We calculated band gaps for 14 crystals that contain strontium with optB88-vdW, using SIESTA 5.4.2. The table gives the results. The mean atomic mass column follows directly from each formula and was not calculated.

```
crystal              mean atomic mass (u)  band gap (eV)
BaSrFeH6 (F-43m)                       32          1.168
SrAl2SnO6 (R32)                        36          0.489
Sr2TiNbO6 (P4/mmm)                     41          0.000
Sr3Ti2SnO9 (P4/mmm)                    41          1.849
Sr2TiSnO6 (P4/mmm)                     44          1.901
SrAlSi (P-6m2)                         48          0.000
Sr2ZrHfO6 (C2/m)                       54          3.700
SrNb2PbO6 (P4/mmm)                     58          0.000
BaSrZr2S6 (P-6m2)                      60          0.000
Sr2HfPbO6 (C2/m)                       66          1.600
BaSrHf2O6 (P4/mmm)                     68          3.602
SrNi2Ge2 (I4/mmm)                      70          0.000
SrCo2Ge2 (I4/mmm)                      70          0.000
SrCd2As2 (P-3m1)                       92          0.146
```

The mean atomic mass varies without clear regard to the band gap.